# Nickel-doped crystals with their calculated density of states near the Fermi level and distance to the site's neighbours

This table gives calculated density of states near the Fermi level and distance to the site's neighbours for 21 nickel-doped crystals. The method is PBE, and the calculations were done in VASP 6.6.1.

```
crystal	crystal structure	defect	DOS within 0.4 eV of the Fermi level (states/eV per atom)	mean distance to neighbours (Å)
V3Co	Pm-3n	Ni-doped, cell of 32 atoms	1.060	2.61
FePd	R-3m	Ni-doped, cell of 32 atoms	0.980	2.65
Fe7Co	Im-3m	Ni-doped, cell of 32 atoms	0.817	2.48
LaFeSi	P4/nmm	Ni-doped, cell of 24 atoms	0.801	2.38
Mo	bcc	Ni-doped, cell of 32 atoms	0.728	2.74
LiCuOs2O6	R32	Ni-doped, cell of 40 atoms	0.650	2.00
LuAg	CsCl type	Ni-doped, cell of 32 atoms	0.597	2.97
MnCoSb	half-Heusler	Ni-doped, cell of 24 atoms	0.592	2.54
CaPd2	cubic Laves	Ni-doped, cell of 24 atoms	0.550	2.64
PdPb2	I4/mcm	Ni-doped, cell of 24 atoms	0.512	2.95
Al4CuIr	I422	Ni-doped, cell of 24 atoms	0.404	2.52
Al2Si	I4/mmm	Ni-doped, cell of 27 atoms	0.402	2.76
ZnAl3	Cu3Au type	Ni-doped, cell of 32 atoms	0.394	2.75
Li3Au	Fm-3m	Ni-doped, cell of 32 atoms	0.346	2.65
Au	fcc	Ni-doped, cell of 27 atoms	0.339	2.88
Zr2HfCrN4	R3m	Ni-doped, cell of 32 atoms	0.330	2.31
WSi2	I4/mmm	Ni-doped, cell of 27 atoms	0.329	2.60
Sr3CrN3	P6_3/m	Ni-doped, cell of 28 atoms	0.303	1.88
AlCu	P4/mmm	Ni-doped, cell of 32 atoms	0.276	2.65
Al3Pd2	P-3m1	Ni-doped, cell of 30 atoms	0.252	2.64
CuBiTeO	P4/nmm	Ni-doped, cell of 32 atoms	0.235	2.73
```

At one end of the distance to the site's neighbours column stands Ni-doped LuAg with 2.97 Å. At the other end stands Ni-doped Sr3CrN3 with 1.88 Å. The density of states near the Fermi level does not follow the distance to the site's neighbours in any consistent way here.